This table holds minimum direct gap, mean nearest-neighbour distance and density of 8 crystals of space group R-3m that contain oxygen, all worked out by calculation in VASP with r2SCAN+D4.

| crystal | minimum direct gap (eV) | mean nearest-neighbour distance (Å) | density (g/cm³) |
|---|---|---|---|
| Tl2O | 0.9 | 2.54 | 10.19 |
| AgBiO2 | 2.3 | 2.14 | 7.95 |
| GaAgO2 | 2.3 | 2.02 | 7.31 |
| InAgO2 | 1.5 | 2.10 | 7.20 |
| Zn2GaIn3O8 | 2.1 | 2.04 | 6.60 |
| MgZnO2 | 3.8 | 2.10 | 5.36 |
| Zn2Al3GaO8 | 4.4 | 1.92 | 5.06 |
| LiAlO2 | 7.7 | 1.95 | 3.46 |

On the whole, the density is higher where the mean nearest-neighbour distance is larger. One exception: MgZnO2 has a larger mean nearest-neighbour distance than GaAgO2, 2.10 Å against 2.02 Å, but a lower density, 5.36 g/cm³ against 7.31 g/cm³. The mean nearest-neighbour distance ranges from 1.92 Å for Zn2Al3GaO8 to 2.54 Å for Tl2O.